# Minimum optical phonon frequency, mean nearest-neighbour distance, elastic constant C13 and elastic constant C44 of crystals of space group P-4m2

The table holds 9 crystals of space group P-4m2 with their minimum optical phonon frequency, mean nearest-neighbour distance, elastic constant C13 and elastic constant C44, all calculated with MACE-MPA-0 using MACE.

```json
[
  {"crystal": "Mn2Co3Pt3", "min. optical phonon at Γ (cm⁻¹)": 88.0, "mean nearest-neighbour distance (Å)": 2.621, "C13 (GPa)": 158.84, "C44 (GPa)": 122.85},
  {"crystal": "Cr3Ga2Fe3C2", "min. optical phonon at Γ (cm⁻¹)": 88.4, "mean nearest-neighbour distance (Å)": 2.059, "C13 (GPa)": 82.72, "C44 (GPa)": 68.67},
  {"crystal": "Zr2AlBiTe2", "min. optical phonon at Γ (cm⁻¹)": 69.3, "mean nearest-neighbour distance (Å)": 2.956, "C13 (GPa)": 46.77, "C44 (GPa)": 55.32},
  {"crystal": "Fe2CuAuSb2", "min. optical phonon at Γ (cm⁻¹)": 60.5, "mean nearest-neighbour distance (Å)": 2.690, "C13 (GPa)": 70.72, "C44 (GPa)": 31.03},
  {"crystal": "Si3Ge4Pb", "min. optical phonon at Γ (cm⁻¹)": 47.7, "mean nearest-neighbour distance (Å)": 2.463, "C13 (GPa)": 43.69, "C44 (GPa)": 26.92},
  {"crystal": "Mg2SeS", "min. optical phonon at Γ (cm⁻¹)": 102.4, "mean nearest-neighbour distance (Å)": 2.529, "C13 (GPa)": 45.43, "C44 (GPa)": 26.60},
  {"crystal": "InAuSb2", "min. optical phonon at Γ (cm⁻¹)": 31.6, "mean nearest-neighbour distance (Å)": 2.729, "C13 (GPa)": 39.55, "C44 (GPa)": 11.72},
  {"crystal": "In2Au2SnSb", "min. optical phonon at Γ (cm⁻¹)": 37.9, "mean nearest-neighbour distance (Å)": 2.922, "C13 (GPa)": 47.98, "C44 (GPa)": 3.65},
  {"crystal": "Ca2MgGe2Pb", "min. optical phonon at Γ (cm⁻¹)": 39.8, "mean nearest-neighbour distance (Å)": 2.965, "C13 (GPa)": 19.97, "C44 (GPa)": 1.61}
]
```

As a rough rule, a higher minimum optical phonon frequency comes with a higher elastic constant C44 in these crystals. Compare Mg2SeS and Zr2AlBiTe2. The minimum optical phonon frequency of Mg2SeS is higher (102.4 cm⁻¹ against 69.3 cm⁻¹), and still its elastic constant C44 is lower (26.60 GPa against 55.32 GPa). The same kind of break shows up for Ca2MgGe2Pb and InAuSb2. With 39.8 cm⁻¹, Ca2MgGe2Pb has a higher minimum optical phonon frequency than InAuSb2 with 31.6 cm⁻¹, but Ca2MgGe2Pb ends up with the lower elastic constant C44, 1.61 GPa versus 11.72 GPa. A caveat: calculations of this kind don't show which of these crystals can be made, and a few exist only in theory.